# Volume per atom and net spin moment per atom of crystals that contain aluminium

For 8 crystals that contain aluminium, the volume per atom and net spin moment per atom were calculated with PBEsol in the unnamed code and are given in the table. No statement on whether these crystals can be made is implied by the calculations. Some of them have not been made and exist only on paper.

```
crystal             volume per atom (Å³)  net moment per atom (μB)
Ti2AlAg (I4/mmm)                    16.0                      0.16
AlIn2Fe3Co6 (Immm)                  12.2                      1.26
Al5CoNi (R3m)                       13.8                      0.07
EuAl4 (I4/mmm)                      20.4                      1.39
TiNbAl2Co8 (R3m)                    11.8                      0.47
EuAl3Pt (I4mm)                      19.6                      1.38
EuAl2GaPt (I4mm)                    19.2                      1.36
Al3Fe2 (I4/mmm)                     12.1                      0.04
```

EuAl4 has the largest volume per atom of the table, 20.4 Å³, and TiNbAl2Co8 the smallest, 11.8 Å³. A tendency is seen for the volume per atom to be larger in crystals whose net spin moment per atom is larger.

An exception is AlIn2Fe3Co6: its net spin moment per atom is larger than that of Ti2AlAg (1.26 μB against 0.16 μB), yet its volume per atom is smaller (12.2 Å³ against 16.0 Å³). TiNbAl2Co8 is also an exception. Although a larger net spin moment per atom is recorded for TiNbAl2Co8 than for Al5CoNi (0.47 μB vs. 0.07 μB), a smaller volume per atom is obtained for it (11.8 Å³ vs. 13.8 Å³). Averaged over the 3 crystals that contain europium, the volume per atom is 19.7 Å³. Over the other crystals it is 13.2 Å³.